# Exercise: mean nearest-neighbour distance and Debye temperature for a set of elemental crystals

Here 10 elemental crystals are set out with their mean nearest-neighbour distance and Debye temperature. None of these figures is measured: each was computed with revPBE in GPAW 26.7.0.

| crystal | structure | mean nearest-neighbour distance (Å) | elastic Debye temperature (K) |
|---|---|---|---|
| Si | diamond | 2.3810 | 628.61 |
| Ir | fcc | 2.7419 | 425.39 |
| Al | fcc | 2.8716 | 418.39 |
| W | bcc | 2.7639 | 368.02 |
| Ti | fcc | 2.9256 | 367.35 |
| Ge | diamond | 2.5135 | 320.64 |
| Nb | bcc | 2.8757 | 230.57 |
| Pt | fcc | 2.8176 | 220.60 |
| Sn | diamond | 2.8971 | 194.14 |
| Au | fcc | 2.9699 | 127.29 |

- No crystal in the table exceeds the Debye temperature of Si, which is 628.61 K, and none falls below that of Au, which is 127.29 K.
- The Debye temperature and the mean nearest-neighbour distance broadly move in opposite directions: the crystals with a higher Debye temperature are, for the most part, those with a smaller mean nearest-neighbour distance.
- Compare Al with Ge: Al has the higher Debye temperature, 418.39 K as against 320.64 K, and yet its mean nearest-neighbour distance (2.8716 Å) is larger than that of Ge (2.5135 Å).